The table below has 10 films that contain molybdenum in it. The columns are density of states near the Fermi level and work function. None of it is measured. It all comes from LDA runs in CP2K. The structures weren't relaxed with the same method. That was done beforehand with PBEsol.

```
crystal         crystal structure   film  DOS within 0.2 eV of the Fermi level (states/eV per atom)  work function (eV)
VCo2MoSi2(100)             Pmn2_1  7.1 Å                                                        1.1               4.969
MoSiGe(110)                  I4mm  4.6 Å                                                        0.7               4.659
Ti2AlMo(110)              Heusler  4.4 Å                                                        1.6               4.434
MoSi(001)                   P2_13  4.8 Å                                                        0.7               5.125
ZrMoN2(11-20)               P-6m2  6.0 Å                                                        0.9               3.985
TiMoSi2(100)                 Imm2  4.6 Å                                                        0.6               4.181
CrMoCN(11-20)                P3m1  7.0 Å                                                        0.5               4.536
MoB2(11-20)                  R-3m  4.5 Å                                                        0.3               5.333
TiMoN2(10-10)               P-3m1  9.8 Å                                                        0.4               4.632
Ni3Mo2P(10-10)           P6_3/mmc  4.1 Å                                                        1.2               4.800
```

The density of states near the Fermi level doesn't tell you much about the work function here. They aren't related in any clear way. For the density of states near the Fermi level, the two ends are Ti2AlMo(110) at 1.6 states/eV per atom and MoB2(11-20) at 0.3 states/eV per atom.